**Computed transverse speed of sound, Poisson's ratio and volume per atom for crystals of two elements**

The table below lists the transverse speed of sound, Poisson's ratio and volume per atom of 12 crystals of two elements, calculated with PBE in VASP 6.6.1. The densities obtained here are likely to be slightly too low, since PBE usually gives volumes slightly larger than measured.

| crystal | structure | transverse speed of sound (km/s) | Poisson's ratio | volume per atom (Å³) |
|---|---|---|---|---|
| Si3C5 | P-43m | 8.2 | 0.1508 | 9.3 |
| OsP2 | Pnnm | 4.1 | 0.2032 | 15.0 |
| HfCo | CsCl type | 2.2 | 0.3176 | 15.8 |
| YSe | rock salt | 2.3 | 0.3299 | 24.0 |
| ZnTe | rock salt | 1.7 | 0.3352 | 24.0 |
| TaP | P-62m | 2.4 | 0.3435 | 18.1 |
| CaGe2 | I4/mmm | 1.9 | 0.3462 | 22.4 |
| RuGe | CsCl type | 2.6 | 0.3542 | 14.0 |
| MnF2 | P4_2/mnm | 2.7 | 0.3554 | 13.5 |
| AlAg3 | Cu3Au type | 1.8 | 0.3720 | 17.1 |
| Pt3Pb | Cu3Au type | 1.5 | 0.3812 | 17.6 |
| Hg2Sn | antifluorite | 0.4 | 0.4763 | 29.8 |

Crystals with a higher transverse speed of sound tend to have a smaller volume per atom, although the relation is not strict. Compared with Pt3Pb, YSe has the higher transverse speed of sound (2.3 km/s against 1.5 km/s) and nevertheless the larger volume per atom (24.0 Å³ against 17.6 Å³), contrary to the tendency. The highest transverse speed of sound in the table belongs to Si3C5, at 8.2 km/s, while the lowest is that of Hg2Sn, at 0.4 km/s.